Table of lattice parameter a and formation energy for crystals of space group P-43m that contain germanium

The following table covers 9 crystals of space group P-43m that contain germanium. Their lattice parameter a and formation energy are not measured values but results of HSE06 calculations that I carried out with the unnamed plane-wave code.

| crystal | a (Å) | formation energy (eV/atom) |
|---|---|---|
| Ti4PdPt3Ge4 | 5.9225 | -0.9713 |
| Pt4Si5Ge3 | 5.8462 | -0.4286 |
| Zr3TiNi4Ge4 | 5.7880 | -0.8553 |
| Hf4PdPt3Ge4 | 6.1256 | -1.0817 |
| Ti4NiPt3Ge4 | 5.8549 | -0.9611 |
| Ti4Ni3PtGe4 | 5.6947 | -0.8192 |
| Zr4PdPt3Ge4 | 6.1432 | -1.1440 |
| ZrTi3Ni4Ge4 | 5.6693 | -0.7860 |
| Pt4Si3Ge5 | 5.9087 | -0.3913 |

The formation energy is highest for Pt4Si3Ge5 and lowest for Zr4PdPt3Ge4, with values of -0.3913 eV/atom and -1.1440 eV/atom. The table shows a general trend of lower formation energies in crystals with larger lattice parameters a. Compared with Zr3TiNi4Ge4, Pt4Si3Ge5 has a larger lattice parameter a, 5.9087 Å against 5.7880 Å. Its formation energy, however, is higher: -0.3913 eV/atom for Pt4Si3Ge5 and -0.8553 eV/atom for Zr3TiNi4Ge4. For Ti4PdPt3Ge4 -0.9713 eV/atom, Zr4PdPt3Ge4 -1.1440 eV/atom, Hf4PdPt3Ge4 -1.0817 eV/atom, which varies only one element down a group of the periodic table, the formation energy changes direction along the way. The lattice parameter a does not separate Ti4PdPt3Ge4 and Pt4Si3Ge5 (5.9225 Å against 5.9087 Å), but the formation energy does, at -0.9713 eV/atom and -0.3913 eV/atom.